**Mean nearest-neighbour distance and density in crystals of two elements**

With PET-OMat-S in UPET 0.3.1, we calculate the mean nearest-neighbour distance and density of 12 crystals of two elements and list them below. We obtain the mean atomic mass from the formula alone, not from the calculations.

| crystal | structure | mean nearest-neighbour distance (Å) | density (g/cm³) | mean atomic mass (u) |
|---|---|---|---|---|
| MnCo | R-3m | 2.44 | 9.11 | 56.94 |
| Sn3As4 | P6_3/m | 2.68 | 4.67 | 93.69 |
| TeO2 | P2_12_12_1 | 1.90 | 5.19 | 53.20 |
| InCu2 | Amm2 | 2.66 | 8.57 | 80.64 |
| TiCl2 | fluorite | 2.71 | 3.21 | 39.59 |
| In3Sn | I4/mmm | 3.38 | 6.95 | 115.79 |
| ReW3 | Immm | 2.73 | 19.26 | 184.43 |
| Si5C | P3m1 | 2.13 | 2.50 | 25.41 |
| TiO2 | P4_2/nmc | 1.90 | 4.35 | 26.62 |
| Co3Au | Cu3Au type | 2.62 | 12.26 | 93.44 |
| TiMo | CsCl type | 2.74 | 7.57 | 71.91 |
| Ag2Se | I4/mmm | 2.79 | 7.31 | 98.24 |

TiCl2 and ReW3 have nearly the same mean nearest-neighbour distance, 2.71 Å and 2.73 Å, yet their mean atomic mass differs clearly: 39.59 u against 184.43 u. Where the mean nearest-neighbour distance is larger, the mean atomic mass tends to be higher too. Compare TiCl2 and Co3Au. The mean nearest-neighbour distance of TiCl2 is larger, 2.71 Å against 2.62 Å, but its mean atomic mass is lower: 39.59 u against 93.44 u. We find a further counterexample in TiMo and Sn3As4. The mean nearest-neighbour distance of TiMo is larger (2.74 Å compared with 2.68 Å), but the mean atomic mass of TiMo is lower than that of Sn3As4, at 71.91 u against 93.69 u.